## Results for crystals of four elements: band gaps

The table lists the band gaps of 11 crystals of four elements, calculated with HSEsol in VASP. Structural relaxation had been carried out beforehand with PBE+D3(BJ), and those structures were used without change. The mean atomic mass column was determined from the composition alone and did not depend on the calculations.

```
crystal             mean atomic mass (u)  band gap (eV)
Cu2WSe2S2 (Fmm2)                      76            1.9
Cd2SbPS6 (Cm)                         57            2.2
BiSbTeSe2 (C2/m)                     123            0.5
AlIn2B3N6 (P-6)                       31            3.1
BiSb3Te2Se4 (Pm)                     115            0.5
W3MoTe7Se (Pm)                       135            0.0
ZrGePb2O6 (Pmm2)                      67            3.3
AlGa2InSe4 (P3m1)                     75            1.4
MoSnTe2Se2 (P-6m2)                   105            0.0
Al2PBrCl2 (P2/m)                      39            2.7
H6CNF (R3m)                            6            7.9
```

For the 6 crystals that contain selenium, the band gap averaged 0.7 eV. The other crystals averaged 3.8 eV. In most cases, a higher mean atomic mass was accompanied by a smaller band gap. Compared with MoSnTe2Se2, BiSbTeSe2 had a higher mean atomic mass (123 u against 105 u) but a larger band gap (0.5 eV against 0.0 eV), contrary to the trend. An additional deviation was observed between ZrGePb2O6 and Al2PBrCl2. Compared with Al2PBrCl2, ZrGePb2O6 showed a higher mean atomic mass (67 u against 39 u), while its band gap was larger (3.3 eV against 2.7 eV).